## Band gap and effective electron mass of crystals of four elements

11 crystals of four elements listed. Their band gap and effective electron mass were calculated with GLLB-SC, run in GPAW. Structures were relaxed beforehand with a different method, r2SCAN+D3(BJ). Mean atomic mass was taken from the chemical formula. No calculation involved.

| crystal | structure | band gap (eV) | electron mass (mₑ) | mean atomic mass (u) |
|---|---|---|---|---|
| AgCNO | P2_1/m | 4.9 | 1.52 | 37.5 |
| ZrHfTiS6 | R3 | 1.3 | 0.74 | 56.7 |
| HfSn2SeS5 | Cm | 1.5 | 0.71 | 72.8 |
| ScH4NF4 | I4/mcm | 10.6 | 0.65 | 13.9 |
| GeSn3Se4S4 | P-3m1 | 0.6 | 0.63 | 72.7 |
| PtSnSe2S2 | P2/m | 1.2 | 0.58 | 89.3 |
| ZrSn3Se4S4 | P-3m1 | 1.4 | 0.50 | 74.3 |
| SnH4N2F2 | C2/m | 5.4 | 0.47 | 21.0 |
| Bi4S4I3Cl | Pm | 3.0 | 0.46 | 115.0 |
| ScSbTeSe2 | R3m | 1.2 | 0.41 | 90.5 |
| BiSbS2I2 | Pmn2_1 | 2.8 | 0.40 | 108.1 |

Trend: larger effective electron mass, lower mean atomic mass. It holds for most rows, not all. One case that does not fit: HfSn2SeS5 against SnH4N2F2. The effective electron mass of HfSn2SeS5 is larger (0.71 mₑ against 0.47 mₑ). Its mean atomic mass is higher (72.8 u against 21.0 u). Average effective electron mass: 0.88 mₑ over the 3 crystals that contain nitrogen, 0.55 mₑ over all others.